Calculations with PW91 in SIESTA give the mean nearest-neighbour distance and density of states near the Fermi level of the 10 films with (100) faces listed here.

\begin{tabular}{lrrrr}
\hline
crystal & crystal structure & film & mean nearest-neighbour distance (Å) & DOS within 0.2 eV of the Fermi level (states/eV per atom) \\
\hline
LaCuSbO(100) & P4/nmm & 4.1 Å & 2.416 & 0.7 \\
HfTiN(100) & Pmn2\_1 & 6.3 Å & 2.044 & 1.0 \\
Li2NiAuO4(100) & I-4m2 & 6.5 Å & 1.996 & 0.4 \\
Ni3Mo(100) & Pmmn & 6.4 Å & 2.492 & 1.1 \\
Al2CuAg(100) & Imm2 & 8.7 Å & 2.609 & 0.4 \\
CuAu3Sn4(100) & C2/m & 11.0 Å & 2.708 & 0.5 \\
TiW4(100) & C2/m & 12.8 Å & 2.640 & 0.7 \\
MnO2(100) & rutile & 8.9 Å & 1.855 & 0.3 \\
TiCu(100) & P4/nmm & 7.8 Å & 2.572 & 1.0 \\
TiPdSi2(100) & Pmn2\_1 & 7.8 Å & 2.510 & 0.5 \\
\hline
\end{tabular}

Among these crystals, the mean nearest-neighbour distance is largest for CuAu3Sn4(100) and smallest for MnO2(100), at 2.708 Å and 1.855 Å respectively. There is no obvious connection here between the density of states near the Fermi level and the mean nearest-neighbour distance.